### Silicon vacancies: defect formation energy, outward shift of the neighbours and maximum shift of a host atom

All values in the table were calculated with r2SCAN using VASP. They cover the defect formation energy, outward shift of the neighbours and maximum shift of a host atom of 9 silicon vacancies.

| crystal | crystal structure | defect | defect formation energy (eV) | mean outward shift of neighbours (Å) | max. shift of a host atom (Å) |
|---|---|---|---|---|---|
| WSi4C5 | R3m | Si vacancy (site 2 of 4), cell of 39 atoms | 6.75 | 0.2 | 0.25 |
| NbSi3C4 | R3m | Si vacancy (site 1 of 3), cell of 31 atoms | 5.83 | 0.2 | 0.22 |
| Cr3Si | Pm-3n | Si vacancy, cell of 31 atoms | 4.10 | -0.1 | 0.06 |
| TiCoSi | P-62m | Si vacancy (next to 3 Co and 6 Ti), cell of 26 atoms | 3.51 | -0.1 | 0.23 |
| Si5Ge7 | R3 | Si vacancy (site 3 of 5), cell of 23 atoms | 3.19 | -0.2 | 0.28 |
| SiGe | P-6m2 | Si vacancy, cell of 35 atoms | 3.03 | -0.2 | 0.23 |
| Si3Sn | P-4m2 | Si vacancy (next to 2 Si and 2 Sn), cell of 31 atoms | 1.97 | -0.5 | 1.98 |
| Si4GeSn3 | P3m1 | Si vacancy (site 3 of 4), cell of 31 atoms | 1.94 | -0.6 | 2.04 |
| HfTiSi3Ge | Cm | Si vacancy (next to 1 Ge, 1 Si and 4 Ti), cell of 23 atoms | 0.50 | -0.1 | 0.34 |

A higher defect formation energy mostly goes with a larger outward shift of the neighbours. The trend does not hold for the Si vacancy in Si5Ge7 compared with the Si vacancy in HfTiSi3Ge. With a defect formation energy of 3.19 eV against 0.50 eV, the Si vacancy in Si5Ge7 still has the smaller outward shift of the neighbours, -0.2 Å against -0.1 Å.